**Computed minimum direct gap and mean nearest-neighbour distance across films with (100) faces**

Calculated values of minimum direct gap and mean nearest-neighbour distance are given for 16 films with (100) faces. The calculations used PBEsol in the unnamed code.

```
crystal          crystal structure    film  minimum direct gap (eV)  mean nearest-neighbour distance (Å)
BeO(100)                  P4_2/mnm  11.5 Å                    5.899                                1.582
SrO2(100)                     Cmcm  10.3 Å                    2.542                                1.806
SrCaO4(100)                   I422  12.1 Å                    2.509                                1.814
MgTaNbO6(100)              P-42_1m   9.5 Å                    2.877                                1.909
ZrHfO4(100)                  I-4m2   6.0 Å                    3.852                                1.982
Sr2TiO4(100)                I4/mmm   5.8 Å                    2.242                                2.081
Sr2MgB2S6(100)                C2/m   9.7 Å                    1.594                                2.090
GaInS2(100)                 Pmn2_1   9.4 Å                    1.298                                2.331
Ag2GeTeS2(100)                Imm2   8.3 Å                    0.772                                2.346
BaScIO2(100)                  Cmcm   6.0 Å                    2.378                                2.346
CuBiS2(100)                   Pnma  15.4 Å                    0.583                                2.358
SrAlGaS4(100)               P4/nbm  11.0 Å                    2.813                                2.377
Cd3SeS2(100)                  Imm2   6.3 Å                    1.651                                2.490
In3AsP2(100)                  Imm2   4.2 Å                    1.691                                2.506
Al2CuAgTe4(100)              I-42m   6.1 Å                    0.630                                2.525
In5As4P(100)                   I-4   9.6 Å                    1.018                                2.604
```

Of all the entries, In5As4P(100) has the largest mean nearest-neighbour distance, at 2.604 Å. The smallest mean nearest-neighbour distance, 1.582 Å, is found for BeO(100). The minimum direct gap and the mean nearest-neighbour distance broadly run in opposite directions: crystals with a larger minimum direct gap generally have a smaller mean nearest-neighbour distance. For SrAlGaS4(100) and Sr2MgB2S6(100) the order is different: SrAlGaS4(100) has the larger minimum direct gap (2.813 eV versus 1.594 eV), while its mean nearest-neighbour distance (2.377 Å) is larger than that of Sr2MgB2S6(100) (2.090 Å).